**Crystals that contain iron: density of states near the Fermi level and maximum atomic spin moment**

For 12 crystals that contain iron, the density of states near the Fermi level and maximum atomic spin moment were computed at the LDA level with GPAW 26.7.0. The table gives the results. The crystal structures had been relaxed with PBEsol before these calculations. The mean atomic mass listed here is derived from the formula rather than calculated.

```
crystal         structure  mean atomic mass (u)  DOS within 0.2 eV of the Fermi level (states/eV per atom)  max. spin moment of an atom (μB)
FeCo3Si4               R3                 43.12                                                        0.8                             0.000
Mn3FeSi4               R3                 41.62                                                        1.0                             0.374
SrZrFe4Ge4           C2/m                 69.27                                                        0.7                             1.749
Cr3Fe3Ni2P2         P-4m2                 50.29                                                        1.1                             1.941
CsFeSb             P4/nmm                103.50                                                        1.3                             1.951
Zr2FeBiTe2          P-4m2                117.08                                                        0.9                             2.192
Fe2Ni        antifluorite                 56.79                                                        1.2                             2.631
Sr2FeMoSe6          Fm-3m                 80.09                                                        0.9                             2.634
LiFeAgTe2            C2/m                 85.17                                                        1.0                             2.726
Sr2FeWSe6           Fm-3m                 88.88                                                        0.8                             2.765
FeNi6Pt             Fm-3m                 75.39                                                        1.2                             2.866
FePt3          Cu3Au type                160.27                                                        1.2                             3.002
```

Of all entries, FePt3 has the largest maximum atomic spin moment, 3.002 μB, and FeCo3Si4 the smallest, 0.000 μB. The table shows a tendency for the mean atomic mass to rise along with the maximum atomic spin moment. FeNi6Pt and Zr2FeBiTe2 go against this tendency. FeNi6Pt has the larger maximum atomic spin moment (2.866 μB against 2.192 μB), yet its mean atomic mass, 75.39 u, is lower than that of Zr2FeBiTe2, 117.08 u.